Using UPET with PET-OMAD-S, we calculated the formation energy, bulk modulus, shear modulus and density of 13 crystals of space group C2. The results are tabulated here. As with any such calculation, the results leave open whether all of these crystals can be made. Several exist only on paper.

\begin{tabular}{lrrrr}
\hline
crystal & formation energy (eV/atom) & bulk modulus (GPa) & shear modulus (GPa) & density (g/cm³) \\
\hline
Sc4Te3Se3 & -1.314 & 32.11 & 16 & 5.253 \\
AlGa3Ag4S8 & -0.583 & 69.13 & 20 & 4.593 \\
Zn2Sn2Sb3P & -0.046 & 49.95 & 23 & 5.577 \\
TeSe & -0.020 & 29.06 & 24 & 6.167 \\
Al2Ga2InSb4As & -0.136 & 50.16 & 26 & 5.055 \\
Ge4Sn5PbC2 & 0.505 & 62.54 & 26 & 6.359 \\
TaSi5Ge6 & 0.266 & 75.85 & 27 & 4.758 \\
Al2GaInB2Sb6 & 0.198 & 60.04 & 29 & 5.337 \\
ScTaGa2Si2 & -0.358 & 121.31 & 46 & 7.325 \\
Ta2Nb2Bi3As & 0.164 & 130.54 & 52 & 12.296 \\
Hf5TiMo2N4 & -1.153 & 184.79 & 93 & 11.821 \\
TaNb2P3 & -1.079 & 184.80 & 98 & 8.192 \\
NbW2CN2 & -0.630 & 352.12 & 205 & 13.402 \\
\hline
\end{tabular}

Across the set, density spans 4.593 g/cm³ (AlGa3Ag4S8) to 13.402 g/cm³ (NbW2CN2). Crystals with a higher density tend to have a higher shear modulus as well. An exception is Zn2Sn2Sb3P, whose density of 5.577 g/cm³ exceeds that of TaSi5Ge6 (4.758 g/cm³), yet whose shear modulus (23 GPa) is lower than that of TaSi5Ge6 (27 GPa). The trend is also broken by Ge4Sn5PbC2, whose density (6.359 g/cm³) is higher than that of Al2GaInB2Sb6 (5.337 g/cm³) but whose shear modulus (26 GPa) is lower than the 29 GPa found for Al2GaInB2Sb6. Among the 3 crystals that contain niobium, the mean density is 11.297 g/cm³. For all others it is 6.224 g/cm³.